CP2K was used to calculate the volume per atom and formation energy of 7 crystals of space group Cmcm with PBE+D3, and the results were entered in the table.

\begin{tabular}{lrr}
\hline
crystal & volume per atom (Å³) & formation energy (eV/atom) \\
\hline
InAs & 24.1 & -0.09 \\
BaSi6 & 19.6 & -0.13 \\
CaSi6 & 18.2 & -0.08 \\
MgAl2Cu & 16.3 & -0.17 \\
LiH2BrO & 12.4 & -1.37 \\
LiH2ClO & 10.9 & -1.44 \\
Al2SiO5 & 9.4 & -2.86 \\
\hline
\end{tabular}

The crystals with the larger volume per atom generally also had the higher formation energy. Compared with CaSi6, InAs had a larger volume per atom, 24.1 Å³ against 18.2 Å³, but a lower formation energy, -0.09 eV/atom against -0.08 eV/atom, contrary to the tendency.